# Crystals that contain hydrogen, calculated densities of states near the Fermi level

The table below lists the densities of states near the Fermi level of 8 crystals that contain hydrogen, calculated at the r2SCAN+rVV10 level with VASP. Structural relaxation was carried out separately, with rev-vdW-DF2, prior to these calculations. The mean atomic mass column comes from the formula alone and involves no calculation.

```
crystal,DOS within 0.2 eV of the Fermi level (states/eV per atom),mean atomic mass (u)
LiFeH4 (Cmmm),0.1,11.14
NaFeH4 (Cmmm),0.4,13.81
FeAgH4 (Cmmm),0.5,27.96
CdCuH2F2 (Cmmm),0.2,35.99
CoSnH3 (Cmcm),0.4,36.13
CoPbH3 (Cmcm),0.3,53.83
CdHgH2F2 (Cmmm),0.2,58.84
WPH (P-6m2),0.3,71.94
```

FeAgH4 shows the highest density of states near the Fermi level in the table, at 0.5 states/eV per atom, whilst LiFeH4 shows the lowest, at 0.1 states/eV per atom. No clear trend links density of states near the Fermi level with mean atomic mass across these crystals.